## Formation energy, Debye temperature and longitudinal speed of sound of crystals of space group C2 that contain germanium

We list 13 crystals of space group C2 that contain germanium in the table below. Each row shows the formation energy, Debye temperature and longitudinal speed of sound of one crystal. These values were computed with MACE-MPA-0 in MACE. The calculations do not settle whether all of these crystals can be made. Some of them are purely hypothetical.

| crystal | formation energy (eV/atom) | elastic Debye temperature (K) | longitudinal speed of sound (km/s) |
|---|---|---|---|
| Zr2GeO6 | -2.754 | 201.81 | 3.1 |
| Ti2SiGeO8 | -2.763 | 259.40 | 3.7 |
| Ti2GeO6 | -2.722 | 313.49 | 4.0 |
| MgCu2GeSe2S2 | -0.547 | 269.67 | 4.6 |
| TiSi2GeO8 | -2.712 | 410.68 | 4.6 |
| Zn2GeO3 | -1.375 | 357.03 | 5.2 |
| ZrHfSi2Ge2 | -0.477 | 417.79 | 5.5 |
| LuScGe2O7 | -2.768 | 433.46 | 6.2 |
| Zr6NbGeO16 | -3.216 | 358.92 | 6.5 |
| Ta3Si4Ge2 | -0.379 | 507.47 | 6.5 |
| Ta2WSi4Ge2 | -0.299 | 511.47 | 6.5 |
| TiTa2Si4Ge2 | -0.413 | 534.95 | 6.7 |
| Si3Ge5Sn2C10 | 0.291 | 623.07 | 7.6 |

Among these crystals, the longitudinal speed of sound is highest for Si3Ge5Sn2C10 (7.6 km/s). It is lowest for Zr2GeO6 (3.1 km/s). Crystals with a higher Debye temperature mostly have a higher longitudinal speed of sound as well. ZrHfSi2Ge2 and Zr6NbGeO16 go against this tendency. The Debye temperature of ZrHfSi2Ge2 is higher, at 417.79 K against 358.92 K. Yet its longitudinal speed of sound is lower, at 5.5 km/s against 6.5 km/s. Of the crystals in the table, 7 contain oxygen. For these, the longitudinal speed of sound averages 4.8 km/s. For the rest, it averages 6.2 km/s.